This table holds lattice parameter c and Poisson's ratio for 9 crystals of space group I4/mcm, all calculated in VASP at the r2SCAN level.

| crystal | c (Å) | Poisson's ratio |
|---|---|---|
| Al2Cu | 4.81 | 0.330 |
| Ta2Co | 4.97 | 0.347 |
| Hf2Co | 5.51 | 0.385 |
| RuGe2 | 5.54 | 0.296 |
| RuSn2 | 5.77 | 0.281 |
| InTlS2 | 6.70 | 0.302 |
| GaTlTe2 | 6.89 | 0.257 |
| InTlSe2 | 6.90 | 0.285 |
| InTlTe2 | 7.28 | 0.261 |

At the top of the Poisson's ratio range is Hf2Co with 0.385. At the bottom is GaTlTe2 with 0.257. Crystals with a larger lattice parameter c mostly have a lower Poisson's ratio. The tendency does not hold for Hf2Co and Al2Cu. Despite a larger lattice parameter c (5.51 Å against 4.81 Å), Hf2Co has a higher Poisson's ratio, 0.385 against 0.330.